For 7 films with (100) faces, the table gives the surface energy and minimum direct gap as calculated with LDA in VASP 6.6.1.

| crystal | crystal structure | film | surface energy (J/m²) | minimum direct gap (eV) |
|---|---|---|---|---|
| PbClF(100) | P4/nmm | 4.0 Å | 0.340 | 3.8 |
| GeO2(100) | rutile | 4.4 Å | 1.356 | 2.8 |
| LiAgS(100) | Cmcm | 9.0 Å | 0.454 | 2.1 |
| Ga2S3(100) | Imm2 | 9.1 Å | 0.604 | 1.9 |
| MgGeN2(100) | Pna2_1 | 13.7 Å | 1.943 | 1.5 |
| SnPb4Se5(100) | I4/mmm | 4.3 Å | 0.349 | 1.3 |
| Bi2Se3(100) | Pnma | 17.5 Å | 0.231 | 1.0 |

Across the table, the surface energy does not follow the minimum direct gap in any clear way. With 3.8 eV, PbClF(100) tops the table in minimum direct gap, and Bi2Se3(100) comes last with 1.0 eV.